For 14 silicon-doped crystals that contain carbon, the density of states near the Fermi level, distance to the site's neighbours and change in volume per atom were calculated with r2SCAN using the unnamed code, and the results are given below.

\begin{tabular}{lrrrrr}
\hline
crystal & crystal structure & defect & DOS within 0.4 eV of the Fermi level (states/eV per atom) & mean distance to neighbours (Å) & change in volume (\%) \\
\hline
GaMo2C & P6\_3/mmc & Si-doped, cell of 32 atoms & 0.54 & 2.86 & -0.4 \\
Nb5C2N3 & P-6m2 & Si-doped, cell of 40 atoms & 0.44 & 2.40 & 2.5 \\
CrMoCN & P-6m2 & Si-doped, cell of 32 atoms & 0.43 & 2.27 & 3.3 \\
Nb2GaC & P6\_3/mmc & Si-doped, cell of 32 atoms & 0.39 & 2.96 & -0.5 \\
Ga2Mo2C & P6\_3/mmc & Si-doped, cell of 40 atoms & 0.38 & 2.85 & -0.2 \\
Nb4C3 & R-3m & Si-doped, cell of 28 atoms & 0.36 & 2.42 & 3.4 \\
Ti5Al2C3 & R-3m & Si-doped, cell of 40 atoms & 0.32 & 2.95 & -0.8 \\
TaNbC2 & R-3m & Si-doped, cell of 28 atoms & 0.31 & 2.43 & 3.7 \\
TaC & rock salt & Si-doped, cell of 54 atoms & 0.30 & 2.41 & 1.8 \\
Zr3CN2 & C2/m & Si-doped, cell of 24 atoms & 0.29 & 2.47 & 4.1 \\
Zr8C3N5 & Cm & Si-doped, cell of 48 atoms & 0.27 & 2.48 & 2.1 \\
Zr2CN & R-3m & Si-doped, cell of 32 atoms & 0.27 & 2.48 & 3.0 \\
HfTa2C3 & Immm & Si-doped, −1.5\% biaxial strain in the (001) plane, cell of 30 atoms & 0.27 & 2.39 & 1.8 \\
HfC & rock salt & Si-doped, cell of 54 atoms & 0.13 & 2.47 & 1.7 \\
\hline
\end{tabular}

At 0.54 states/eV per atom, Si-doped GaMo2C showed the highest density of states near the Fermi level of the table. Si-doped HfC showed the lowest density of states near the Fermi level, at 0.13 states/eV per atom. The change in volume per atom showed no clear dependence on density of states near the Fermi level across the table. The 3 crystals that contain molybdenum had a mean density of states near the Fermi level of 0.45 states/eV per atom, the others one of 0.30 states/eV per atom.